Results for crystals of space group Cc: volume per atom, maximum zone-centre phonon frequency without LO shift and effective electron mass

Here we have 12 crystals of space group Cc. Their volume per atom, maximum zone-centre phonon frequency without LO shift and effective electron mass were computed with PBEsol, using VASP 6.6.1.

| crystal | volume per atom (Å³) | max. phonon at Γ, no LO shift (cm⁻¹) | electron mass (mₑ) |
|---|---|---|---|
| SiGeN2O | 12.889 | 982.4 | 0.4 |
| HfSiN2O | 15.051 | 1000.1 | 0.6 |
| ZrSiN2O | 15.341 | 1006.1 | 2.2 |
| SiO2 | 15.507 | 1230.7 | 0.6 |
| HfGeN2O | 17.014 | 850.8 | 0.6 |
| SiGeP2O | 18.590 | 832.1 | 0.4 |
| GaCuSeS | 19.827 | 335.2 | 0.1 |
| SiGeAs2O | 20.381 | 815.4 | 0.3 |
| Ga2S3 | 21.230 | 392.0 | 0.2 |
| Al2S3 | 21.230 | 497.6 | 0.5 |
| AlGaS3 | 21.263 | 492.6 | 0.3 |
| In2S3 | 25.399 | 332.9 | 0.2 |

On the whole, the effective electron mass follows the maximum zone-centre phonon frequency without LO shift: a crystal with a higher maximum zone-centre phonon frequency without LO shift usually has a larger effective electron mass. The tendency does not hold for SiGeN2O and Al2S3. The maximum zone-centre phonon frequency without LO shift is 982.4 cm⁻¹ for SiGeN2O and 497.6 cm⁻¹ for Al2S3, while the effective electron mass is 0.4 mₑ and 0.5 mₑ respectively, so the effective electron mass of SiGeN2O is smaller.

Although HfSiN2O and ZrSiN2O share nearly the same maximum zone-centre phonon frequency without LO shift, 1000.1 cm⁻¹ and 1006.1 cm⁻¹, their effective electron masses of 0.6 mₑ and 2.2 mₑ are clearly different. The 5 crystals that contain sulfur have a mean maximum zone-centre phonon frequency without LO shift of 410.1 cm⁻¹, and the others one of 959.7 cm⁻¹. The maximum zone-centre phonon frequency without LO shift runs from 332.9 cm⁻¹ for In2S3 up to 1230.7 cm⁻¹ for SiO2.